In this example we computed the surface energy and mean nearest-neighbour distance of 19 films with (11-20) faces. Every calculation used PET-MAD-S 1.6 and was run in UPET 0.3.1.

| crystal | crystal structure | film | surface energy (J/m²) | mean nearest-neighbour distance (Å) |
|---|---|---|---|---|
| Al2GaInN4(11-20) | P3m1 | 8.1 Å | 1.73 | 1.89 |
| NbSiC2(11-20) | R3m | 9.6 Å | 2.04 | 1.91 |
| GeSn2C(11-20) | P3m1 | 3.9 Å | 0.46 | 2.22 |
| ZnS(11-20) | wurtzite | 3.8 Å | 0.43 | 2.25 |
| GePb2C(11-20) | R3m | 4.0 Å | 0.51 | 2.32 |
| CuAgCl2(11-20) | P3m1 | 5.9 Å | 0.04 | 2.32 |
| Al2GaAs3(11-20) | P3m1 | 6.0 Å | 0.84 | 2.43 |
| MgZn3CdSe5(11-20) | R3m | 8.2 Å | 0.39 | 2.44 |
| MgZnSe2(11-20) | P3m1 | 8.3 Å | 0.43 | 2.44 |
| NaS(11-20) | P6_3/mmc | 8.9 Å | 0.48 | 2.46 |
| Ti2Pt2SiGe(11-20) | R3m | 8.3 Å | 2.12 | 2.49 |
| Cd2HgTeS2(11-20) | P3m1 | 6.4 Å | 0.30 | 2.55 |
| TiRh(11-20) | WC type | 8.6 Å | 2.16 | 2.56 |
| In5SbAs3P(11-20) | R3m | 4.3 Å | 0.47 | 2.59 |
| HgSe(11-20) | wurtzite | 8.7 Å | 0.18 | 2.60 |
| CdPbSeS(11-20) | P3m1 | 6.1 Å | 0.37 | 2.60 |
| Bi(11-20) | R-3m | 11.5 Å | 0.51 | 2.98 |
| Y4InAgHg2(11-20) | R-3m | 12.9 Å | 1.04 | 3.13 |
| LuMg(11-20) | WC type | 8.2 Å | 1.02 | 3.23 |

Sorting the crystals by mean nearest-neighbour distance did not put the surface energy in any clear order. The 4 crystals that contain selenium had a mean surface energy of 0.34 J/m². For the other crystals the mean was 0.94 J/m².